# Calculated shear modulus, formation energy, bulk modulus and lattice parameter a of crystals of space group P31m

Calculations with PBE in the unnamed code supply the shear modulus, formation energy, bulk modulus and lattice parameter a of the 12 crystals of space group P31m shown below.

```json
[
  {"crystal": "NaLi2Cu3Cl6", "shear modulus (GPa)": 8, "formation energy (eV/atom)": -1.120, "bulk modulus (GPa)": 31.83, "a (Å)": 6.841},
  {"crystal": "Cd6TeSe2S3", "shear modulus (GPa)": 15, "formation energy (eV/atom)": -0.595, "bulk modulus (GPa)": 46.08, "a (Å)": 7.506},
  {"crystal": "Mg6Te2SeS3", "shear modulus (GPa)": 16, "formation energy (eV/atom)": -1.180, "bulk modulus (GPa)": 43.84, "a (Å)": 7.386},
  {"crystal": "In6SbAs2P3", "shear modulus (GPa)": 25, "formation energy (eV/atom)": -0.191, "bulk modulus (GPa)": 50.37, "a (Å)": 7.508},
  {"crystal": "Al3In3Sb2AsP3", "shear modulus (GPa)": 28, "formation energy (eV/atom)": -0.216, "bulk modulus (GPa)": 54.52, "a (Å)": 7.282},
  {"crystal": "AlGa2In3As3P3", "shear modulus (GPa)": 32, "formation energy (eV/atom)": -0.278, "bulk modulus (GPa)": 57.35, "a (Å)": 7.126},
  {"crystal": "Ga6As3P2N", "shear modulus (GPa)": 46, "formation energy (eV/atom)": -0.284, "bulk modulus (GPa)": 75.21, "a (Å)": 6.670},
  {"crystal": "GaIn2B3P3N3", "shear modulus (GPa)": 85, "formation energy (eV/atom)": -0.206, "bulk modulus (GPa)": 133.86, "a (Å)": 5.752},
  {"crystal": "MgZn2Si3N6", "shear modulus (GPa)": 89, "formation energy (eV/atom)": -0.560, "bulk modulus (GPa)": 159.32, "a (Å)": 5.327},
  {"crystal": "Zr3Hf2NbC3N3", "shear modulus (GPa)": 138, "formation energy (eV/atom)": -1.141, "bulk modulus (GPa)": 239.18, "a (Å)": 5.538},
  {"crystal": "Zr3HfNb2C3N3", "shear modulus (GPa)": 148, "formation energy (eV/atom)": -1.096, "bulk modulus (GPa)": 250.67, "a (Å)": 5.495},
  {"crystal": "B6P5N", "shear modulus (GPa)": 175, "formation energy (eV/atom)": -0.371, "bulk modulus (GPa)": 181.50, "a (Å)": 5.367}
]
```

The lattice parameter a and the formation energy do not appear to be related in any systematic way here. The values of formation energy lie between -1.180 eV/atom, found for Mg6Te2SeS3, and -0.191 eV/atom, found for In6SbAs2P3.

Taking separately the 6 crystals that contain phosphorus, one obtains a mean formation energy of -0.258 eV/atom. The remaining crystals give -0.949 eV/atom. Cd6TeSe2S3 and In6SbAs2P3 have nearly the same lattice parameter a (7.506 Å and 7.508 Å) but clearly different values of formation energy (-0.595 eV/atom and -0.191 eV/atom).